# Computed formation energy and density for crystals of space group Cmme

The table covers 12 crystals of space group Cmme. Their formation energy and density were obtained from calculations with PBE in VASP 6.6.1. Unlike the other columns, the mean atomic mass does not come from the calculations but from the formula.

```
crystal    mean atomic mass (u)  formation energy (eV/atom)  density (g/cm³)
Cd2ClOF                      59                     −1.3442            4.133
Sc2GeTe4                     96                     −0.8001            5.423
ScGeSbTe4                   107                     −0.3781            5.753
NbMoSi4                      50                     −0.4708            5.877
BaNi2AsP                     72                     −0.7252            6.107
InAgO                        80                     −0.3243            6.380
Cd3BiAs                     124                      0.0900            6.907
CoCu                         61                      0.1170            8.799
TaNbGa6                      87                     −0.2330            8.946
Fe4PdRu                      72                      0.1134            9.185
ZrTaMo                      123                      0.0483           10.866
PtRhPb4                     188                     −0.0994           13.152
```

Where the formation energy is higher, the density is usually higher too. CoCu has a higher formation energy than PtRhPb4, 0.1170 eV/atom against −0.0994 eV/atom, but a lower density, 8.799 g/cm³ against 13.152 g/cm³. This runs against the trend. The density ranges from 4.133 g/cm³ for Cd2ClOF to 13.152 g/cm³ for PtRhPb4.